The table lists the distance to the site's neighbours and change in volume per atom of 8 molybdenum-doped crystals. All values were calculated with MACE-MPA-0 in MACE.

| crystal | crystal structure | defect | mean distance to neighbours (Å) | change in volume (%) |
|---|---|---|---|---|
| TiWN | P3m1 | Mo-doped, cell of 27 atoms | 2.15 | -0.080 |
| Ti3CrN4 | Pm-3m | Mo-doped, cell of 32 atoms | 2.19 | 1.303 |
| HfTi3CN3 | R3m | Mo-doped, +4.5% biaxial strain in the (0001) plane, cell of 32 atoms | 2.24 | -0.093 |
| LiFeP | P4/nmm | Mo-doped, cell of 24 atoms | 2.35 | 3.283 |
| Si | Cmcm | Mo-doped, cell of 36 atoms | 2.41 | -0.403 |
| Cu2ZnSnSe4 | I-4 | Mo-doped, cell of 32 atoms | 2.45 | -1.248 |
| ZrTaB4 | P6/mmm | Mo-doped, cell of 24 atoms | 2.51 | -1.568 |
| Ti3In3Ir2 | P-62m | Mo-doped, cell of 24 atoms | 2.91 | -0.603 |

The distance to the site's neighbours and the change in volume per atom tend to move in opposite directions. A larger distance to the site's neighbours usually goes with a smaller change in volume per atom. Mo-doped LiFeP and Mo-doped TiWN break the pattern. The distance to the site's neighbours is 2.35 Å for Mo-doped LiFeP and 2.15 Å for Mo-doped TiWN. The change in volume per atom is 3.283 % for Mo-doped LiFeP and -0.080 % for Mo-doped TiWN, so that of Mo-doped LiFeP is larger. Of all crystals here, Mo-doped Ti3In3Ir2 has the largest distance to the site's neighbours, with 2.91 Å. At the other end is Mo-doped TiWN, with 2.15 Å. Crystals that contain nitrogen number 3. On average their distance to the site's neighbours is 2.19 Å, against 2.53 Å for the others.